This screening covered 6 crystals that contain nitrogen. Their volume per atom and Debye temperature were computed with r2SCAN in the unnamed code and are collected in the table.

| crystal | volume per atom (Å³) | elastic Debye temperature (K) |
|---|---|---|
| CrMoCN (P-6m2) | 9.138 | 889.4 |
| ZrHf3N4 (P-6m2) | 11.725 | 545.2 |
| Sc5GaN6 (P-6m2) | 13.007 | 607.0 |
| MgZr2IN3 (P4/mmm) | 15.507 | 415.9 |
| InN (zinc blende) | 15.620 | 376.7 |
| ThNCl (P4/nmm) | 19.532 | 292.1 |

The highest Debye temperature in the table, 889.4 K, is found for CrMoCN. At the other end, ThNCl has the lowest Debye temperature, 292.1 K. In this set, a higher Debye temperature generally comes with a smaller volume per atom, although the relation is not strict. The trend has exceptions. Sc5GaN6 has a higher Debye temperature than ZrHf3N4 (607.0 K against 545.2 K), yet its volume per atom, 13.007 Å³, is larger than that of ZrHf3N4, 11.725 Å³.